## The band gap, ionisation energy and electron affinity of films that contain oxygen

The table below holds the band gap, ionisation energy and electron affinity of 7 films that contain oxygen, obtained from r2SCAN+rVV10 calculations performed in VASP. All structures had been relaxed with LDA prior to these calculations.

```
crystal         crystal structure                   film  band gap (eV)  ionisation energy (eV)  electron affinity (eV)
RbLiO(11-20)             P6_3/mmc                  6.8 Å            1.4                     2.0                    0.65
Ta2O5(010)                   Cmmm                 12.9 Å            1.4                     5.8                    4.49
TiO2(110)                I4_1/amd                  6.6 Å            2.6                     6.8                    4.12
KNO3(010)                    Pnma                 10.6 Å            2.9                     6.5                    3.54
MgO(110)              zinc blende                  6.4 Å            3.5                     5.8                    2.36
LiNb2HO6(0001)                  –  9 Å, H at the surface            3.9                     8.2                    4.38
SiO2(001)                P4_12_12                  8.5 Å            4.3                     8.2                    3.90
```

A higher ionisation energy mostly goes with a larger band gap. Compared with MgO(110), TiO2(110) has a higher ionisation energy, 6.8 eV against 5.8 eV, and nevertheless a smaller band gap, 2.6 eV against 3.5 eV.